Here I report calculated density and mean nearest-neighbour distance for 20 crystals that contain aluminium. All values come from SevenNet-l3i5 calculations carried out in SevenNet.

```
crystal,density (g/cm³),mean nearest-neighbour distance (Å)
Y3Al2 (P4_2/mnm),4.092,3.011
ZrAlCd2 (Heusler),6.938,2.987
Ca3Al2GaSb (Imm2),3.205,2.873
ScAlSe3 (P6_3/mmc),4.220,2.573
AlNiIrRu (R3m),11.717,2.537
CrAlFe2 (Heusler),6.948,2.455
Al2GaInAs2P2 (R3m),3.970,2.431
Al2AsP (R3m),3.015,2.404
Al2GaAsP2 (Imm2),3.335,2.395
Al2Hg3S6 (R3),5.017,2.357
KHf2AlS5O (Amm2),4.344,2.305
Zr4Al3C6 (P6_3/mmc),5.298,2.180
Al2In4As3N3 (Cm),5.448,2.167
BaCa3Nb2Al2O12 (I4mm),4.637,2.080
SrZrAl2O6 (P4/mmm),5.290,2.000
SrHfAl2O6 (I-42m),6.710,1.991
Zn6Al3GaO12 (Cm),5.009,1.952
GaAlN2 (P3m1),4.637,1.922
Sr3CaAl6O13 (R3m),2.981,1.900
Al2GaB2N5 (Cm),4.056,1.698
```

Of all entries, Y3Al2 has the largest mean nearest-neighbour distance (3.011 Å) and Al2GaB2N5 the smallest (1.698 Å). In these data, knowing the density of a crystal says little about its mean nearest-neighbour distance. Although the density of Y3Al2 (4.092 g/cm³) is close to that of Al2GaB2N5 (4.056 g/cm³), their mean nearest-neighbour distances differ markedly, at 3.011 Å and 1.698 Å.